### Crystals of space group Cmmm: degree of spin polarisation near the Fermi level, net spin moment per atom and density of states near the Fermi level

These are calculated values, not measured ones: degree of spin polarisation near the Fermi level, net spin moment per atom and density of states near the Fermi level for 8 crystals of space group Cmmm, computed with LDA using VASP.

```
crystal   degree of spin polarisation (%)  net moment per atom (μB)  DOS within 0.2 eV of the Fermi level (states/eV per atom)
Mn2FePd3                            12.31                      1.73                                                      1.147
VMnO4                               36.69                      0.45                                                      0.522
CoRh                                45.99                      0.98                                                      1.998
Fe3Co                                7.00                      1.97                                                      1.353
MoSnO4                              56.87                      0.28                                                      0.490
TiVO4                               75.13                      0.16                                                      0.492
NbVO4                               67.38                      0.28                                                      0.600
FeCo                                46.26                      2.02                                                      1.219
```

MoSnO4 sits at the low end with a density of states near the Fermi level of 0.490 states/eV per atom, and CoRh at the high end with 1.998 states/eV per atom. There is a tendency for the net spin moment per atom to be larger where the density of states near the Fermi level is higher.

The trend breaks for CoRh and FeCo. Although CoRh has the higher density of states near the Fermi level of the two (1.998 states/eV per atom and 1.219 states/eV per atom), its net spin moment per atom is smaller, at 0.98 μB against 2.02 μB. The 4 crystals that contain oxygen have a mean density of states near the Fermi level of 0.526 states/eV per atom, against 1.429 states/eV per atom for the rest.